The density, maximum zone-centre phonon frequency without LO shift, density of states near the Fermi level and mean nearest-neighbour distance of crystals of space group R-3m

This table covers 13 crystals of space group R-3m. Their density, maximum zone-centre phonon frequency without LO shift, density of states near the Fermi level and mean nearest-neighbour distance were obtained from calculations with PBEsol in the unnamed code.

```
crystal,density (g/cm³),"max. phonon at Γ, no LO shift (cm⁻¹)",DOS within 0.2 eV of the Fermi level (states/eV per atom),mean nearest-neighbour distance (Å)
CoPtO2,11.76,709.2,0.169,1.913
Si3C2,3.12,1018.3,0.231,1.942
CdSnTe2,6.98,124.9,0.274,3.045
Hf4C3O,13.08,655.5,0.278,2.254
Hf2AlC,10.11,612.2,0.289,2.432
Zr4C3O,6.88,631.5,0.328,2.282
Au3Pt2,20.20,167.2,0.452,2.820
HgAsSe2,8.08,185.9,0.456,2.772
TiCrC2,5.76,733.9,0.473,2.057
NiAgO2,7.42,564.0,0.582,1.969
VSiO2,4.85,649.4,0.632,1.850
Ti3Co4Ag,8.02,303.3,0.804,2.439
NiW,15.12,231.8,1.083,2.646
```

The maximum zone-centre phonon frequency without LO shift ranges from 124.9 cm⁻¹ for CdSnTe2 to 1018.3 cm⁻¹ for Si3C2. Where the maximum zone-centre phonon frequency without LO shift is higher, the mean nearest-neighbour distance is usually smaller.

TiCrC2 has a higher maximum zone-centre phonon frequency without LO shift than VSiO2 (733.9 cm⁻¹ against 649.4 cm⁻¹), yet its mean nearest-neighbour distance is larger, at 2.057 Å against 1.850 Å. The 5 crystals that contain carbon have a mean maximum zone-centre phonon frequency without LO shift of 730.3 cm⁻¹. For the others, the mean is 367.0 cm⁻¹.